**Calculated mean nearest-neighbour distance, elastic constant C12, elastic constant C44 and shear modulus for elemental crystals**

This table gathers the mean nearest-neighbour distance, elastic constant C12, elastic constant C44 and shear modulus of 9 elemental crystals, all computed at the PW91 level with SIESTA.

| crystal | mean nearest-neighbour distance (Å) | C12 (GPa) | C44 (GPa) | shear modulus (GPa) |
|---|---|---|---|---|
| Ni (fcc) | 2.479 | 186.1 | 149.83 | 99 |
| Mn (bcc) | 2.423 | 241.8 | 130.25 | 50 |
| Ti (fcc) | 2.908 | 97.8 | 58.80 | 34 |
| Ti (P6/mmm) | 2.707 | 89.5 | 53.88 | 63 |
| Ag (fcc) | 2.946 | 81.9 | 45.97 | 28 |
| Zr (P6/mmm) | 2.988 | 76.3 | 33.99 | 45 |
| Li (bcc) | 2.957 | 13.3 | 13.19 | 4 |
| Nb (bcc) | 2.867 | 139.0 | 10.76 | 22 |
| In (bcc) | 3.323 | 31.9 | 6.20 | 2 |

Crystals with a larger mean nearest-neighbour distance tend, on the whole, to have a lower elastic constant C12. The trend fails for Ti (fcc) against Ti (P6/mmm): Ti (fcc) leads in mean nearest-neighbour distance (2.908 Å against 2.707 Å), but its elastic constant C12 is higher (97.8 GPa against 89.5 GPa). The elastic constant C12 ranges from 13.3 GPa for Li to 241.8 GPa for Mn.